On the band gap, ionisation energy and electron affinity of films that contain molybdenum

Each of the 6 films that contain molybdenum in the table has been treated with HSE06@PBE in GPAW, and the band gap, ionisation energy and electron affinity given there are the results of these calculations. Before these calculations, all structures were relaxed with PBE.

| crystal | crystal structure | film | band gap (eV) | ionisation energy (eV) | electron affinity (eV) |
|---|---|---|---|---|---|
| SrMoO4(001) | I4_1/a | 6.1 Å | 5.66 | 8.3 | 2.657 |
| CaMoO4(001) | I4_1/a | 11.6 Å | 5.15 | 8.7 | 3.536 |
| CdMoSnO6(11-20) | P312 | 5.3 Å | 4.14 | 8.8 | 4.660 |
| SrMoGeO6(11-20) | P312 | 10.3 Å | 4.13 | 8.4 | 4.291 |
| MoPbO4(001) | I4_1/a | 9.2 Å | 4.09 | 8.0 | 3.926 |
| KAlMo2O8(10-10) | P-3m1 | 9.7 Å | 2.13 | 7.6 | 5.424 |

The table shows a general tendency for the electron affinity to decrease with increasing band gap, even if individual crystals depart from it. Counter to this trend, the band gap of CdMoSnO6(11-20) (4.14 eV) is larger than that of MoPbO4(001) (4.09 eV), and yet the electron affinity of CdMoSnO6(11-20) (4.660 eV) is larger than that of MoPbO4(001) (3.926 eV).